Calculated maximum zone-centre phonon frequency without LO shift, volume per atom and Young's modulus of crystals that contain indium

For 18 crystals that contain indium we tabulate the maximum zone-centre phonon frequency without LO shift, volume per atom and Young's modulus. These are computed results, obtained with PET-MAD-S 1.6 using UPET.

| crystal | max. phonon at Γ, no LO shift (cm⁻¹) | volume per atom (Å³) | Young's modulus (GPa) |
|---|---|---|---|
| YSc4Al2InN8 (Cm) | 675 | 13.918 | 134.09 |
| Al5Ga2InAs6N2 (Pm) | 658 | 19.626 | 121.09 |
| InBAsP (Pmm2) | 619 | 18.920 | 116.43 |
| Ga2InAsN2 (Imm2) | 557 | 15.956 | 114.82 |
| Al2InBAs4 (Pm) | 565 | 21.532 | 112.35 |
| GaInP2 (P3m1) | 352 | 22.949 | 97.09 |
| Al2GaIn2As5 (Cm) | 353 | 24.933 | 85.73 |
| AlInAs2 (R3m) | 352 | 25.574 | 79.55 |
| InP (zinc blende) | 292 | 25.722 | 77.57 |
| Ga2In2SbAs3 (R3m) | 260 | 27.138 | 73.89 |
| InBSb2 (P3m1) | 540 | 25.537 | 71.49 |
| AlInSbN (Cm) | 726 | 20.099 | 64.34 |
| In5Sb3P2 (Imm2) | 312 | 30.893 | 61.42 |
| AlGaIn2Sb4 (R3m) | 310 | 32.071 | 59.01 |
| InCuAgAu (P3m1) | 197 | 17.517 | 55.82 |
| AlInAg2Te4 (I-4) | 293 | 32.334 | 37.87 |
| In3Ag3BiSb (Pm) | 165 | 24.585 | 31.67 |
| Cs3RbLi2In2I12 (R3m) | 248 | 41.173 | 16.54 |

- Of the crystals listed, YSc4Al2InN8 has the highest Young's modulus (134.09 GPa) and Cs3RbLi2In2I12 the lowest (16.54 GPa).
- As a general trend, a crystal with a higher Young's modulus tends to have a higher maximum zone-centre phonon frequency without LO shift too.
- The trend does not hold for GaInP2 and AlInSbN. Although the Young's modulus of GaInP2 is higher (97.09 GPa against 64.34 GPa), its maximum zone-centre phonon frequency without LO shift of 352 cm⁻¹ is lower than the 726 cm⁻¹ of AlInSbN.
- Of the crystals in the table, 3 contain silver. Their Young's modulus averages 41.79 GPa, against 85.69 GPa for the others.